## Crystals that contain tungsten: calculated volume per atom, electron–phonon coupling constant and product of resistivity and mean free path

For 14 crystals that contain tungsten, the volume per atom, electron–phonon coupling constant and product of resistivity and mean free path were calculated with r2SCAN using the unnamed plane-wave code, and the results are collected in the table.

| crystal | volume per atom (Å³) | electron–phonon coupling λ | resistivity × mean free path (×10⁻¹⁶ Ω m²) |
|---|---|---|---|
| ReW (CsCl type) | 15.35 | 1.28 | 5.112 |
| TiTa2W (Heusler) | 17.07 | 1.05 | 4.625 |
| NbW (CsCl type) | 16.80 | 0.28 | 6.936 |
| AlCuW (Imma) | 13.33 | 0.24 | 23.196 |
| Ti2NiW (P4/mmm) | 14.69 | 0.52 | 8.889 |
| TaWMo2 (Heusler) | 16.16 | 0.24 | 7.871 |
| VW2N3 (R32) | 9.64 | 0.75 | 6.712 |
| Ta2IrW (Heusler) | 16.38 | 0.75 | 9.741 |
| TiTaW2 (Heusler) | 16.36 | 0.75 | 4.796 |
| TiW (Fd-3m) | 16.04 | 0.83 | 5.091 |
| Al5W (R32) | 15.12 | 0.33 | 18.089 |
| TaW2CN2 (Cm) | 10.44 | 0.51 | 12.639 |
| TaWMo (I4mm) | 16.39 | 0.17 | 9.885 |
| Ta2WMo3 (P4/mmm) | 16.36 | 0.20 | 8.628 |

The largest product of resistivity and mean free path in the table was found for AlCuW (23.196 ×10⁻¹⁶ Ω m²), the smallest product of resistivity and mean free path for TiTa2W (4.625 ×10⁻¹⁶ Ω m²). On the whole, the product of resistivity and mean free path was smaller where the electron–phonon coupling constant was larger, although the tendency was not strict. Comparing Ta2IrW with NbW went against the tendency: the electron–phonon coupling constant of Ta2IrW was larger (0.75 against 0.28), yet its product of resistivity and mean free path was larger (9.741 ×10⁻¹⁶ Ω m² against 6.936 ×10⁻¹⁶ Ω m²). A further deviation appeared when Al5W was compared with Ta2WMo3. The product of resistivity and mean free path of Al5W came out larger (18.089 ×10⁻¹⁶ Ω m² against 8.628 ×10⁻¹⁶ Ω m²), although Al5W had the larger electron–phonon coupling constant (0.33 against 0.20). A mean product of resistivity and mean free path of 5.850 ×10⁻¹⁶ Ω m² was found for the 4 crystals that contain titanium, and one of 10.881 ×10⁻¹⁶ Ω m² for all others.